The table lists the change in volume per atom and density of states near the Fermi level of 8 point defects in crystals that contain selenium, calculated with LDA in CP2K.

| crystal | crystal structure | defect | change in volume (%) | DOS within 0.4 eV of the Fermi level (states/eV per atom) |
|---|---|---|---|---|
| Bi2Se | P-3m1 | P-doped, cell of 36 atoms | −1.22 | 0.587 |
| Sn2TeSeS2 | P3m1 | 25% Ga, +1% biaxial strain in the (0001) plane | 2.02 | 0.262 |
| Mo2Te3Se | Pm | 8.33% Bi | −0.22 | 0.373 |
| MoSnSe4 | P-6m2 | In-doped, cell of 24 atoms | −0.41 | 0.274 |
| TiSn3Se8 | C2/m | 12.5% Sb | 3.95 | 0.297 |
| Sn2Te2SeS | P3m1 | 25% Bi | 1.44 | 0.386 |
| TiMo3Te5Se3 | P3m1 | As-doped, cell of 36 atoms | −0.23 | 0.354 |
| MoTeSe | Pm | 25% Sb | 2.12 | 0.470 |

The data give no consistent trend linking change in volume per atom to density of states near the Fermi level. For the subset of 4 crystals that contain tin, the mean change in volume per atom is 1.75 %. For the remaining crystals it is 0.11 %. TiSn3Se8 with 12.5% Sb has the largest change in volume per atom in the table (3.95 %), and P-doped Bi2Se has the smallest change in volume per atom (−1.22 %).